Calculated minimum direct gaps for crystals of space group P-4m2

The numbers below are calculated, not measured. They give minimum direct gaps for 9 crystals of space group P-4m2, from LDA runs in FLEUR. Before these runs, the structures were relaxed with a different method, PBE+D3(BJ). The mean atomic mass column comes straight from the formula, not from the calculations.

```
crystal	minimum direct gap (eV)	mean atomic mass (u)
CdHgI4	1.2	137
MgHgI4	1.5	122
CdHgI2Br2	1.0	121
Bi2SI2O	1.5	120
Bi2SBr2O	1.5	104
MgHgBr4	1.8	91
Bi2SCl2O	1.4	89
MgHgCl4	2.1	61
CdCl2	2.6	61
```

CdCl2 has the largest minimum direct gap, at 2.6 eV. CdHgI2Br2 has the smallest, at 1.0 eV. Mean atomic mass and minimum direct gap tend to go opposite ways. Where the mean atomic mass is higher, the minimum direct gap is usually smaller. MgHgI4 and Bi2SCl2O go against this. MgHgI4 has the higher mean atomic mass of the two (122 u against 89 u), but its minimum direct gap is larger: 1.5 eV against 1.4 eV. The 3 crystals that contain chlorine have a mean minimum direct gap of 2.0 eV. The others average 1.4 eV.